Minimum direct gap and effective electron mass for crystals that contain lead

For this exercise, 11 crystals that contain lead were calculated with HSE06 in VASP, and the table gives their minimum direct gap and effective electron mass. Unlike the other columns, the mean atomic mass comes straight from the formula and not from the calculations.

| crystal | minimum direct gap (eV) | electron mass (mₑ) | mean atomic mass (u) |
|---|---|---|---|
| PbTe (rock salt) | 1.2 | 0.14 | 167.4 |
| Ba3Zr2PbO9 (P-3m1) | 4.8 | 0.66 | 63.0 |
| CsPbBr3 (cubic perovskite) | 2.3 | 0.22 | 116.0 |
| MgPbP2 (I-42d) | 1.1 | 0.11 | 73.4 |
| HfPbN2 (P4/nmm) | 1.3 | 0.23 | 103.4 |
| Ge3PbTe4 (R3m) | 1.1 | 0.19 | 116.9 |
| HgPb2SeS2 (P-3m1) | 1.1 | 0.21 | 126.3 |
| MgPb2SeS2 (P-3m1) | 1.3 | 0.27 | 97.0 |
| Hg3PbTe4 (P-43m) | 1.1 | 0.20 | 164.9 |
| ZnPbP2 (I-42d) | 0.6 | 0.04 | 83.6 |
| SiSnPb2O8 (Immm) | 1.7 | 0.19 | 57.4 |

On the whole, a larger effective electron mass goes with a larger minimum direct gap in this table. Not every pair follows this. Although HgPb2SeS2 has a larger effective electron mass than PbTe (0.21 mₑ against 0.14 mₑ), its minimum direct gap is smaller (1.1 eV against 1.2 eV). The largest effective electron mass in the table is that of Ba3Zr2PbO9, at 0.66 mₑ. At the other end stands ZnPbP2, with 0.04 mₑ.